The following 11 crystals of space group I-42d are shown with formation energy, band gap and mean nearest-neighbour distance. The calculations used PBEsol and were run in SIESTA 5.4.2. The mean atomic mass was not calculated with the other values. It is taken from the formula.

```
crystal,formation energy (eV/atom),band gap (eV),mean nearest-neighbour distance (Å),mean atomic mass (u)
Cd2TeS,-0.47,0.8,2.59,96.12
AlAuS2,-0.60,1.0,2.33,72.02
TiCdN2,-0.98,1.8,2.01,47.07
Sn3Pb,0.02,0.0,3.05,140.83
AlAuTe2,-0.15,0.3,2.67,119.79
Lu2SnTe,-0.30,0.2,2.90,149.06
Lu2GeTe,-0.47,0.3,2.76,137.54
AlAuSe2,-0.39,0.2,2.47,95.47
MgSiP2,-0.40,1.2,2.33,28.58
MgSnN2,-0.56,1.0,2.10,42.76
CuBSe2,-0.10,1.6,2.16,58.07
```

The band gap is largest for TiCdN2 (1.8 eV) and smallest for Sn3Pb (0.0 eV). Where the mean nearest-neighbour distance is larger, the band gap is mostly smaller. Not every pair fits. For AlAuTe2 the mean nearest-neighbour distance is 2.67 Å, for AlAuSe2 it is 2.47 Å, so AlAuTe2 has the larger mean nearest-neighbour distance. Its band gap, 0.3 eV, is still larger than that of AlAuSe2, 0.2 eV. Averaged over the 4 crystals that contain tellurium, the band gap is 0.4 eV. For the others it is 1.0 eV. Going down the group in AlAuS2 1.0 eV, AlAuSe2 0.2 eV, AlAuTe2 0.3 eV, the band gap does not change in one direction throughout.

With PBEsol, calculated band gaps tend to be smaller than measured values.